**Density of states near the Fermi level and work function of films that contain hafnium**

Calculated with r2SCAN+SOC in the unnamed code, the density of states near the Fermi level and work function of 9 films that contain hafnium are listed here. Structures come from an earlier relaxation with r2SCAN.

| crystal | crystal structure | film | DOS within 0.2 eV of the Fermi level (states/eV per atom) | work function (eV) |
|---|---|---|---|---|
| Hf2TiC3(110) | I4/mmm | 11.3 Å | 0.135 | 4.2 |
| HfB2(10-11) | P6/mmm | 6.4 Å | 0.265 | 4.1 |
| HfGaNi(10-10) | P-62m | 5.9 Å | 0.908 | 4.1 |
| ZrHfSn(10-10) | P-62m | 20.0 Å | 0.688 | 3.9 |
| HfTaNbC3(100) | Imm2 | 9.5 Å | 0.304 | 3.7 |
| BaHfAs2(11-20) | R-3m | 10.0 Å | 0.153 | 3.3 |
| Hf2Si(100) | I4/mcm | 13.0 Å | 0.559 | 2.9 |
| ZrHfTiN3(010) | Imm2 | 4.4 Å | 0.510 | 2.6 |
| Y4HfN5(110) | I4/m | 10.7 Å | 0.259 | 1.8 |

At the ends of the work function range stand Y4HfN5(110), with 1.8 eV, and Hf2TiC3(110), with 4.2 eV. Across these crystals, density of states near the Fermi level and work function appear unrelated.